Calculated lattice parameter a, net spin moment per atom and formation energy for crystals of space group Fd-3m that contain boron

Calculations with PBE in VASP supplied the lattice parameter a, net spin moment per atom and formation energy for the 9 crystals of space group Fd-3m that contain boron listed here. Mean atomic masses follow from the chemical formulas and are therefore not computed quantities.

```
crystal	a (Å)	net moment per atom (μB)	mean atomic mass (u)	formation energy (eV/atom)
Ta4Co2B	11.76	0.177	122	-0.28
V4Co2B	10.98	0.242	47	-0.18
Nb4Co2B	11.81	0.235	71	-0.18
ZrV3Ru2B	11.70	0.000	65	-0.09
Nb3Cr2FeB	11.62	0.182	64	-0.07
Cr3W3B	11.32	0.000	103	0.00
Li2Co3CuB	10.48	0.363	38	0.07
Cr6Fe6B	10.44	0.286	51	0.13
Mn8Pd4B	11.78	2.429	67	0.26
```

As a rule, though not without exceptions, the lattice parameter a rises with the mean atomic mass. The trend fails for Ta4Co2B against Nb4Co2B: Ta4Co2B leads in mean atomic mass (122 u against 71 u), but its lattice parameter a is smaller (11.76 Å against 11.81 Å). The spread in lattice parameter a is bounded by Cr6Fe6B, at 10.44 Å, and Nb4Co2B, at 11.81 Å.